### Mean nearest-neighbour distance and band gap of crystals of space group P-3m1

The values in this table are calculated mean nearest-neighbour distance and band gap for 7 crystals of space group P-3m1, obtained with PBE+U as implemented in the unnamed code. The mean atomic mass is taken from the formula rather than from the calculations.

| crystal | mean atomic mass (u) | mean nearest-neighbour distance (Å) | band gap (eV) |
|---|---|---|---|
| ScAlCu2O4 | 32.88 | 1.930 | 2.546 |
| ScGaCu2O4 | 38.22 | 1.928 | 1.503 |
| AlInCu2O4 | 41.61 | 1.945 | 1.431 |
| GaInCu2O4 | 46.95 | 1.943 | 0.830 |
| WMo2O9 | 43.31 | 1.909 | 0.247 |
| WMo2Se9 | 90.54 | 2.454 | 0.000 |
| WMo2S9 | 55.36 | 2.328 | 0.000 |

The mean nearest-neighbour distance and the mean atomic mass tend to rise together: a larger mean nearest-neighbour distance usually goes with a higher mean atomic mass. ScAlCu2O4 and WMo2O9 go against this tendency. The mean nearest-neighbour distance of ScAlCu2O4 is larger (1.930 Å against 1.909 Å), yet its mean atomic mass is lower: 32.88 u against 43.31 u. The mean nearest-neighbour distance increases steadily in the series WMo2O9 1.909 Å, WMo2S9 2.328 Å, WMo2Se9 2.454 Å.